Table of mean nearest-neighbour distance and surface energy: films that contain silver

For each of 12 films that contain silver, the table lists the mean nearest-neighbour distance and surface energy. These are computed values, obtained with PET-MAD-S 1.6+D3(BJ) as implemented in UPET.

```
crystal          crystal structure    film  mean nearest-neighbour distance (Å)  surface energy (J/m²)
CaAgP(10-10)                 P-62m  18.0 Å                                 2.71                  1.354
Ag2IBr(11-20)                  R3m   4.5 Å                                 2.67                  0.205
InAgSe2(110)                 I-42d  10.9 Å                                 2.57                  0.457
AgCl(001)                rock salt   5.6 Å                                 2.67                  0.325
Ag3BrCl2(100)                 Immm   6.0 Å                                 2.71                  0.560
InAgS2(010)                 Pna2_1  16.3 Å                                 2.46                  0.526
Ag2GeS3(010)                Cmc2_1   3.5 Å                                 2.25                  0.381
AlAgTe2(110)                 I-42d   6.6 Å                                 2.61                  0.443
CuAgBrCl(11-20)               P3m1   7.9 Å                                 2.37                  0.191
Ag2O(111)                    Pn-3m   8.1 Å                                 2.06                  0.827
GaAgSe2(110)                 I-42d   6.4 Å                                 2.41                  0.506
AgGaS2(110)                  I-42d   8.2 Å                                 2.29                  0.610
```

In this table, the mean nearest-neighbour distance and the surface energy show no clear relation.